Calculated elastic constant C33, Young's modulus, minimum optical phonon frequency and formation energy of crystals that contain tantalum

Table below has 6 crystals that contain tantalum. Columns: elastic constant C33, Young's modulus, minimum optical phonon frequency and formation energy. All values calculated with SevenNet-0 in SevenNet.

```
crystal,structure,C33 (GPa),Young's modulus (GPa),min. optical phonon at Γ (cm⁻¹),formation energy (eV/atom)
ScTaCo2,P4/mmm,229.0,89,102.3,-0.3637
TaAlCoNi,P4mm,253.8,142,107.0,-0.4649
TaW2Mo2,I4/mmm,283.2,76,72.2,-0.1332
ScTaC2,R-3m,368.3,314,153.6,-0.7574
YTaSiGeO8,I-4m2,420.1,182,106.3,-2.6531
Ta2W3C5,P-6m2,664.1,312,53.8,-0.1239
```

Elastic constant C33 runs from 229.0 GPa for ScTaCo2 up to 664.1 GPa for Ta2W3C5. Most crystals here follow one pattern. The higher the elastic constant C33, the higher the Young's modulus. A few break it. Not all pairs follow. For TaW2Mo2, elastic constant C33 is 283.2 GPa and Young's modulus is 76 GPa. For ScTaCo2, elastic constant C33 is 229.0 GPa and Young's modulus is 89 GPa. So the higher elastic constant C33 comes with the lower Young's modulus here.